Computed density of states near the Fermi level and maximum atomic spin moment for point defects in crystals that contain oxygen

Below are 7 point defects in crystals that contain oxygen. For each one the table gives the density of states near the Fermi level and maximum atomic spin moment, as calculated with vdW-DF-cx in SIESTA. Structure relaxation was done separately, with PBEsol, ahead of the calculations reported here.

| crystal | crystal structure | defect | DOS within 0.4 eV of the Fermi level (states/eV per atom) | max. spin moment of an atom (μB) |
|---|---|---|---|---|
| LaFe2BiO6 | R3 | 25% Ti | 0.347 | 3.6 |
| TiFeO3 | R-3 | Ru-doped, cell of 40 atoms | 0.347 | 3.6 |
| V3CrO8 | Cmmm | Ta-doped, cell of 24 atoms | 0.357 | 2.4 |
| ZnCoO2 | P-4m2 | O interstitial, cell of 33 atoms | 0.500 | 2.3 |
| NbV3O8 | Pmm2 | 12.5% N | 0.348 | 0.6 |
| In2CuO4 | spinel | Li interstitial, cell of 29 atoms | 0.512 | 0.5 |
| Al2CuO4 | spinel | Al vacancy, cell of 27 atoms | 0.744 | 0.0 |

A larger maximum atomic spin moment mostly comes with a lower density of states near the Fermi level in this table, though not in every case. Exceptions exist. Take Ta-doped V3CrO8: its maximum atomic spin moment, 2.4 μB, is larger than that of NbV3O8 with 12.5% N, 0.6 μB. Yet its density of states near the Fermi level, 0.357 states/eV per atom, is higher than that of NbV3O8 with 12.5% N, 0.348 states/eV per atom.